The table lists volume per atom and density for 12 crystals that contain strontium, calculated with CHGNet 0.3.0 in the chgnet package. Unlike the other columns, the mean atomic mass is fixed by the formula alone.

```
crystal     structure  volume per atom (Å³)  density (g/cm³)  mean atomic mass (u)
Sr4MnCuO6        C2/m                15.236            5.131                  47.1
SrSi2        I4_1/amd                23.260            3.422                  47.9
Sr3FeWO7         I4mm                14.158            6.006                  51.2
Sr3ZrHfO7        I4mm                15.225            5.859                  53.7
BaSrHfTiO6     P4/nmm                13.662            6.652                  54.7
BaSrZnO3         Imm2                16.833            5.562                  56.4
SrS         rock salt                27.928            3.558                  59.8
Sr3Hf2O7       I4/mmm                14.972            6.764                  61.0
BaSrPdO3         Imm2                16.990            6.180                  63.2
SrCuTeF        P4/nmm                21.612            5.720                  74.4
SrCd        CsCl type                33.870            4.904                 100.0
SrTe        rock salt                37.649            4.746                 107.6
```

Sorting by density roughly reverses the order by volume per atom, with smaller volumes per atom mostly among crystals of higher density. The tendency fails for BaSrPdO3 compared with Sr4MnCuO6. Its density is higher (6.180 g/cm³ against 5.131 g/cm³), but its volume per atom is larger (16.990 Å³ against 15.236 Å³). Density is mean atomic mass divided by volume per atom. For BaSrPdO3 the larger volume is outweighed by heavier atoms, 63.2 u compared with 47.1 u for Sr4MnCuO6, so BaSrPdO3 is denser. A further exception is SrCd compared with SrSi2. The density of SrCd (4.904 g/cm³) is higher than that of SrSi2 (3.422 g/cm³), but its volume per atom (33.870 Å³) is larger than that of SrSi2 (23.260 Å³). SrCd has the larger volume per atom but is still the denser of the two, because its mean atomic mass is higher: 100.0 u against 47.9 u for SrSi2. The 7 crystals that contain oxygen have a mean density of 6.022 g/cm³, the others one of 4.470 g/cm³. Of all entries, Sr3Hf2O7 reaches the highest density, 6.764 g/cm³, while SrSi2 has the lowest density, 3.422 g/cm³.